Calculated formation energy, volume per atom, density and maximum atomic spin moment (method PBE, code GPAW 26.7.0) are tabulated for 10 crystals of four elements.

| crystal | structure | formation energy (eV/atom) | volume per atom (Å³) | density (g/cm³) | max. spin moment of an atom (μB) |
|---|---|---|---|---|---|
| MnHgPI | P3m1 | -0.052 | 26.624 | 6.4 | 3.1 |
| K2VCS | P-6m2 | 0.183 | 23.109 | 2.5 | 1.4 |
| MnZnSeS | Cm | -0.635 | 22.364 | 4.3 | 4.1 |
| InFeAgPd | F-43m | 0.013 | 16.744 | 9.5 | 3.0 |
| Ba2CdOsO6 | Fm-3m | -1.826 | 14.847 | 7.5 | 1.3 |
| TiCoPtMo | F-43m | -0.230 | 14.241 | 11.6 | 0.5 |
| MnAlNiAg | P4mm | -0.098 | 13.944 | 7.4 | 3.0 |
| Sr2HfRuO6 | I4/m | -2.548 | 13.193 | 6.9 | 1.4 |
| SrCu2B2O6 | I4/mcm | -1.866 | 13.010 | 3.9 | 0.0 |
| TiCrCN | Pmmm | -0.711 | 9.435 | 5.5 | 2.2 |

MnHgPI marks the upper end of the volume per atom range with 26.624 Å³, and TiCrCN the lower end with 9.435 Å³. The volume per atom follows the formation energy in most cases: a higher formation energy, a larger volume per atom. MnAlNiAg has a higher formation energy than MnZnSeS, -0.098 eV/atom against -0.635 eV/atom, but a smaller volume per atom, 13.944 Å³ against 22.364 Å³. This runs against the trend.